The following table gathers calculated ionisation energy and electron affinity for 8 films with (100) faces that contain selenium. The calculations were performed in GPAW 26.7.0 at the PBEsol level. The calculations start from structures that had been relaxed with PBE.

| crystal | crystal structure | film | ionisation energy (eV) | electron affinity (eV) |
|---|---|---|---|---|
| Zr3Se2O4(100) | – | 7 Å, Se at the surface | 5.45 | 5.257 |
| Pb3SeS2(100) | C2/m | 12.9 Å | 4.48 | 3.525 |
| Na3PSe4(100) | P-42_1c | 11.1 Å | 5.42 | 3.978 |
| SrAgSeF(100) | P4/nmm | 8.4 Å | 3.77 | 3.027 |
| HfSiSe(100) | P4/nmm | 3.6 Å | 4.87 | 4.834 |
| GaPSe4(100) | I-4 | 12.0 Å | 5.86 | 4.582 |
| In2SeS(100) | Pmn2_1 | 8.2 Å | 5.72 | 4.455 |
| SnPbSe2(100) | P4/nmm | 4.3 Å | 4.65 | 3.380 |

No crystal in the table exceeds GaPSe4(100) in ionisation energy (5.86 eV), and none falls below SrAgSeF(100) (3.77 eV). In most cases, the crystal with the larger electron affinity of a given pair is also the one with the higher ionisation energy. Compare Zr3Se2O4(100) with GaPSe4(100). With 5.257 eV against 4.582 eV, Zr3Se2O4(100) has a larger electron affinity, yet its ionisation energy of 5.45 eV is lower than the 5.86 eV of GaPSe4(100).